## Crystals of three elements: formation energy, band gap and effective electron mass

We calculated the formation energy, band gap and effective electron mass of 13 crystals of three elements with PBEsol, using GPAW 26.7.0, and collect the values below. No calculation was needed for the mean atomic mass, which follows from the formula.

| crystal | structure | formation energy (eV/atom) | band gap (eV) | electron mass (mₑ) | mean atomic mass (u) |
|---|---|---|---|---|---|
| Cs2NaF3 | P-3m1 | -2.58 | 5.5 | 0.42 | 57.6 |
| Si2N2O | Imm2 | -1.64 | 4.8 | 0.50 | 20.0 |
| Cs3MgCl5 | I4/mcm | -2.03 | 4.5 | 0.39 | 66.7 |
| ScTaO4 | I4_1md | -3.22 | 3.2 | 0.88 | 48.3 |
| ScInO3 | R32 | -2.60 | 2.9 | 0.35 | 41.6 |
| YTaO4 | P2_1/c | -3.26 | 2.7 | 0.64 | 55.6 |
| ScNbO4 | Pc | -3.17 | 2.7 | 1.62 | 33.6 |
| Al2GeO4 | spinel | -2.31 | 1.8 | 0.87 | 27.2 |
| LaCu3S3 | R-3 | -0.93 | 1.1 | 0.69 | 60.8 |
| K4CdAs2 | R-3m | -0.39 | 0.7 | 0.23 | 59.8 |
| Ge2B12C | Cm | 0.13 | 0.6 | 0.30 | 19.1 |
| Mg3Te2Se | P-3m1 | -0.95 | 0.5 | 0.23 | 67.8 |
| NaIn5S8 | F-43m | -0.67 | 0.4 | 0.09 | 61.0 |

Of all entries, ScNbO4 has the largest effective electron mass, 1.62 mₑ, and NaIn5S8 the smallest, 0.09 mₑ. The table shows a tendency for the effective electron mass to drop as the formation energy rises. An exception appears between LaCu3S3 (formation energy -0.93 eV/atom, effective electron mass 0.69 mₑ) and ScInO3 (formation energy -2.60 eV/atom, effective electron mass 0.35 mₑ). The formation energy is higher for LaCu3S3, but its effective electron mass is larger. With formation energies of -3.22 eV/atom and -3.17 eV/atom, ScTaO4 and ScNbO4 are close in formation energy. Their effective electron masses differ clearly, at 0.88 mₑ and 1.62 mₑ. Averaged over the 3 crystals that contain scandium, the effective electron mass is 0.95 mₑ. The remaining crystals average 0.44 mₑ.